# Results for films that contain hafnium: surface energy and mean nearest-neighbour distance

Using GPAW with PBEsol, we computed the surface energy and mean nearest-neighbour distance of 8 films that contain hafnium. The table gives the values.

| crystal | crystal structure | film | surface energy (J/m²) | mean nearest-neighbour distance (Å) |
|---|---|---|---|---|
| BaHfTe3(100) | Pnma | 8.0 Å | 0.38 | 2.879 |
| HfTaO4(101) | P4/mmm | 11.5 Å | 1.02 | 2.087 |
| HfTa2Ge6(001) | C222 | 6.8 Å | 2.12 | 2.702 |
| Hf2NiPtGe2(11-20) | R3m | 6.3 Å | 2.24 | 2.472 |
| HfTa3(010) | Cmmm | 9.5 Å | 2.25 | 2.801 |
| Hf3Ge2(100) | P4/mbm | 14.2 Å | 2.37 | 2.688 |
| HfNiSi(110) | half-Heusler | 8.1 Å | 2.54 | 2.390 |
| Hf4CuAg(100) | C2/m | 22.7 Å | 2.84 | 2.845 |

We found no clear connection between the mean nearest-neighbour distance and the surface energy of these crystals.